## Films with (0001) faces: ionisation energy, minimum direct gap and electron affinity

We calculated the ionisation energy, minimum direct gap and electron affinity of 8 films with (0001) faces. The method was PBE. The program was GPAW. The results are collected in the table below. All structures had been relaxed in advance. That relaxation used PBEsol, a different method.

```json
[
  {"crystal": "MgSnO3(0001)", "crystal structure": "R-3", "film": "18.8 Å", "ionisation energy (eV)": 6.124, "minimum direct gap (eV)": 3.056, "electron affinity (eV)": 3.181},
  {"crystal": "K3Sb(0001)", "crystal structure": "P6_3/mmc", "film": "21.4 Å", "ionisation energy (eV)": 2.363, "minimum direct gap (eV)": 0.549, "electron affinity (eV)": 1.869},
  {"crystal": "Ge(0001)", "crystal structure": "P6_3/mmc", "film": "19.7 Å, H-capped", "ionisation energy (eV)": 4.127, "minimum direct gap (eV)": 0.176, "electron affinity (eV)": 3.951},
  {"crystal": "CO2(0001)", "crystal structure": "P3_221", "film": "6.1 Å", "ionisation energy (eV)": 8.743, "minimum direct gap (eV)": 5.285, "electron affinity (eV)": 3.685},
  {"crystal": "Lu2O3(0001)", "crystal structure": "P-3m1", "film": "17.2 Å", "ionisation energy (eV)": 6.403, "minimum direct gap (eV)": 3.742, "electron affinity (eV)": 2.693},
  {"crystal": "GaInO3(0001)", "crystal structure": "R-3", "film": "9.4 Å", "ionisation energy (eV)": 6.396, "minimum direct gap (eV)": 1.994, "electron affinity (eV)": 4.406},
  {"crystal": "AlGaO3(0001)", "crystal structure": "R-3", "film": "17.7 Å", "ionisation energy (eV)": 6.582, "minimum direct gap (eV)": 3.839, "electron affinity (eV)": 2.743},
  {"crystal": "Si15Sb2N18(0001)", "crystal structure": "–", "film": "7 Å, Sb at the surface", "ionisation energy (eV)": 5.006, "minimum direct gap (eV)": 1.533, "electron affinity (eV)": 3.474}
]
```

Let us start with the minimum direct gap. CO2(0001) has the largest minimum direct gap in the table, at 5.285 eV. Ge(0001) has the smallest, at 0.176 eV. Now compare the ionisation energy with the minimum direct gap. Crystals with a higher ionisation energy mostly have a larger minimum direct gap as well. This is a tendency, not a strict rule. Be careful with this trend. For Ge(0001), the ionisation energy is 4.127 eV and the minimum direct gap is 0.176 eV. For K3Sb(0001), the ionisation energy is 2.363 eV and the minimum direct gap is 0.549 eV. Here the higher ionisation energy comes with a minimum direct gap that is smaller. Let us compare averages. The 5 crystals that contain oxygen have a mean minimum direct gap of 3.583 eV. The rest have a mean minimum direct gap of 0.753 eV.